The table below lists the defect formation energy and maximum gap near the Fermi level of 13 point defects in crystals that contain gallium, all calculated with PBE+D3(BJ) in CP2K.

| crystal | crystal structure | defect | defect formation energy (eV) | max. gap near the Fermi level (eV) |
|---|---|---|---|---|
| Ga8Se5S3 | Cm | Se vacancy (site 1 of 5), cell of 31 atoms | 2.93 | 0.331 |
| Al3Ga5Se8 | P3m1 | Se vacancy (site 6 of 8), cell of 47 atoms | 2.85 | 0.645 |
| Ga8Se7S | P3m1 | Se vacancy (site 7 of 7), cell of 47 atoms | 2.79 | 0.334 |
| Ga3InSe4 | P3m1 | Ga vacancy (site 1 of 3), cell of 31 atoms | 2.60 | 0.382 |
| Ga4TeSe2S | P3m1 | Ga vacancy (site 4 of 4), cell of 31 atoms | 2.53 | 0.754 |
| GaSBr | Pmmn | Br vacancy, cell of 23 atoms | 2.40 | 1.244 |
| Ga2InSe3 | P3m1 | In vacancy (site 2 of 2), cell of 35 atoms | 2.23 | 0.312 |
| GaAlAs2 | P3m1 | Al interstitial, −0.8% biaxial strain in the (0001) plane, cell of 37 atoms | 2.12 | 0.839 |
| Ga2In2Se3S | P3m1 | Se vacancy (site 1 of 3), +1% biaxial strain in the (0001) plane, cell of 31 atoms | 2.00 | 0.492 |
| Ga5SbAs4 | Cm | As-on-Ga antisite (site 5 of 5), cell of 30 atoms | 1.62 | 0.425 |
| Ga4TeSe3 | P3m1 | Te-on-Se antisite (site 3 of 3), cell of 32 atoms | 0.60 | 0.497 |
| Ga2SeS | P-6m2 | Se-on-S antisite, cell of 72 atoms | 0.35 | 0.931 |
| Ga3InTeSe3 | P1 | Se-on-Te antisite (site 1 of 2), cell of 32 atoms | −0.50 | 0.359 |

The defect formation energy and the maximum gap near the Fermi level do not appear to be connected in any evident way here. If we separate out the 3 crystals that contain tellurium, their mean defect formation energy is 0.88 eV, against 2.19 eV for the rest. The defects are neutral, and their energies refer to atoms exchanged with the pure elements.